Calculations with PET-OMAD-S in UPET provided the formation energy, volume per atom and density for the 9 crystals of space group Cmmm that contain nitrogen in the following table. Unlike the other columns, the mean atomic mass follows from the formula alone and was not calculated.

```
crystal  mean atomic mass (u)  formation energy (eV/atom)  volume per atom (Å³)  density (g/cm³)
In4As3N                 87.26                      0.1652                20.114             7.20
Al4As3N                 43.34                     -0.1914                15.711             4.58
YInN2                   57.94                     -0.8578                13.453             7.15
YScInN3                 48.45                     -1.2027                12.777             6.30
ZrNb7N8                 53.35                     -1.2780                10.641             8.33
TiNb5N6                 49.70                     -1.3160                10.340             7.98
Hf2NbN3                 81.98                     -1.6996                11.116            12.25
Hf3NbN4                 85.55                     -1.7562                11.166            12.72
Zr3NbN4                 52.83                     -1.7751                11.445             7.66
```

- Where the density is higher, the formation energy is in most cases lower.
- Compared with YScInN3, In4As3N has the higher density (7.20 g/cm³ against 6.30 g/cm³), but its formation energy, 0.1652 eV/atom, is higher than the -1.2027 eV/atom of YScInN3.
- A close match in density does not mean a close match in formation energy: In4As3N and YInN2 have 7.20 g/cm³ and 7.15 g/cm³, but 0.1652 eV/atom and -0.8578 eV/atom.